For 6 crystals that contain gallium, the table gives the minimum direct gap, volume per atom and density, as calculated with HSEsol in VASP.

| crystal | structure | minimum direct gap (eV) | volume per atom (Å³) | density (g/cm³) |
|---|---|---|---|---|
| GaAuS2 | I-42d | 1.01 | 20.5 | 6.683 |
| GaCuSe2 | I-42d | 1.41 | 21.4 | 5.662 |
| AlGaO3 | R3c | 6.14 | 8.9 | 5.428 |
| LiGaS2 | I-42d | 4.26 | 19.5 | 3.001 |
| GaCuS2 | I-42d | 2.24 | 18.3 | 4.490 |
| YGaO3 | R3c | 5.93 | 11.0 | 6.262 |

Of all entries, AlGaO3 has the largest minimum direct gap and GaAuS2 the smallest: 6.14 eV and 1.01 eV. In most cases, the crystal with the larger volume per atom has the smaller minimum direct gap. An exception: the volume per atom of GaCuSe2 is larger than that of GaAuS2 (21.4 Å³ against 20.5 Å³), but its minimum direct gap is larger (1.41 eV against 1.01 eV). Of the crystals, 3 contain sulfur. Their mean minimum direct gap is 2.50 eV, against 4.49 eV for the others.